# Results for crystals of space group R-3m: volume per atom and shear modulus

This section reports volume per atom and shear modulus of 11 crystals of space group R-3m, computed with MACE-MPA-0 in MACE.

| crystal | volume per atom (Å³) | shear modulus (GPa) |
|---|---|---|
| CaLi4ZnSn2 | 19.951 | 10.2 |
| Eu2TeO | 23.997 | 22.1 |
| Ni4CuAuSn2 | 14.102 | 26.6 |
| Mg2ZnAg3 | 18.922 | 29.0 |
| Ge7Se5S2 | 21.971 | 32.8 |
| Co2NiRuSi4 | 11.263 | 35.2 |
| YCuO2 | 15.915 | 37.6 |
| Al4Rh | 15.475 | 39.7 |
| Ti2InFe4As | 13.082 | 72.2 |
| MgZnO2 | 9.900 | 76.3 |
| Zr2HfNbO8 | 11.060 | 87.7 |

In general, the volume per atom is smaller where the shear modulus is higher. The relation is a tendency, not a rule. Ge7Se5S2 and Ni4CuAuSn2 do not follow this tendency. Ge7Se5S2 has the higher shear modulus (32.8 GPa against 26.6 GPa), but its volume per atom (21.971 Å³) is larger than that of Ni4CuAuSn2 (14.102 Å³). Another case: with shear modulus values of 39.7 GPa for Al4Rh and 35.2 GPa for Co2NiRuSi4, Al4Rh has the higher shear modulus, while its volume per atom of 15.475 Å³ is larger than the value of 11.263 Å³ found for Co2NiRuSi4.